### Crystals of four elements: densities of states near the Fermi level

We calculated the densities of states near the Fermi level of 16 crystals of four elements. The method was PBE, and the program was FLEUR. All calculations start from structures that r2SCAN had already relaxed. The mean atomic mass in the table comes from the formula alone. No calculation was needed for it.

```
crystal              mean atomic mass (u)  DOS within 0.2 eV of the Fermi level (states/eV per atom)
ZrHfWC (P-6m2)                      116.4                                                      0.897
La2MgTlAg4 (P4/mmm)                 117.2                                                      0.727
ZrNbV2Si4 (Pmm2)                     49.8                                                      0.695
Ta2NbWC4 (P-6m2)                     85.8                                                      0.657
Bi2SbTe2S (P-3m1)                   137.8                                                      0.587
HfAlWC (P-6m2)                      100.3                                                      0.546
Ti4VCN4 (Immm)                       31.0                                                      0.474
Zr2Ge2SnC (I-4m2)                    76.4                                                      0.419
ZrTi2NbN4 (P4/mmm)                   42.0                                                      0.408
WMoSiN (Pmm2)                        80.5                                                      0.405
Na4PtRuSb4 (C2/m)                    87.5                                                      0.400
AuSbTeSe (R3m)                      131.3                                                      0.335
Zr2NbCN2 (P-3m1)                     52.6                                                      0.319
PdPtSiGe (Pmc2_1)                   100.6                                                      0.250
TiNbPb2O6 (P4/mmm)                   65.1                                                      0.243
ZnPb2TeSe2 (P-3m1)                  127.6                                                      0.027
```

Of all crystals listed, ZrHfWC has the highest density of states near the Fermi level (0.897 states/eV per atom). ZnPb2TeSe2 has the lowest density of states near the Fermi level (0.027 states/eV per atom). Within this set, the density of states near the Fermi level does not follow the mean atomic mass in any evident way. The mean density of states near the Fermi level is 0.626 states/eV per atom for the 4 crystals that contain tungsten. It is 0.407 states/eV per atom for all other crystals listed.